### Summary: defect formation energy and outward shift of the neighbours of nitrogen vacancies

I calculated the defect formation energy and outward shift of the neighbours of 6 nitrogen vacancies with r2SCAN, using the unnamed plane-wave code, and the values are collected below.

```json
[
  {"crystal": "Hf2Ti2C3N", "crystal structure": "R-3m", "defect": "N vacancy, cell of 31 atoms", "defect formation energy (eV)": 2.89, "mean outward shift of neighbours (Å)": 0.083},
  {"crystal": "ZrHfN2", "crystal structure": "P-6m2", "defect": "N vacancy, cell of 47 atoms", "defect formation energy (eV)": 3.65, "mean outward shift of neighbours (Å)": 0.036},
  {"crystal": "Zr3SiGe2N8", "crystal structure": "Imm2", "defect": "N vacancy (next to 1 Ge and 3 Zr), cell of 27 atoms", "defect formation energy (eV)": 2.81, "mean outward shift of neighbours (Å)": 0.024},
  {"crystal": "NbMoN2", "crystal structure": "P-6m2", "defect": "N vacancy, cell of 35 atoms", "defect formation energy (eV)": 1.86, "mean outward shift of neighbours (Å)": 0.000},
  {"crystal": "Ga2In2AsN3", "crystal structure": "R3m", "defect": "N vacancy (next to 1 Ga and 3 In), cell of 31 atoms", "defect formation energy (eV)": 2.11, "mean outward shift of neighbours (Å)": -0.067},
  {"crystal": "Si3Ge3N8", "crystal structure": "Cc", "defect": "N vacancy (site 6 of 8), cell of 27 atoms", "defect formation energy (eV)": 4.79, "mean outward shift of neighbours (Å)": -0.070}
]
```

The outward shift of the neighbours and the defect formation energy do not appear to be related in any clear way here. The pure elements serve as the reference for exchanged atoms, and all defects are neutral.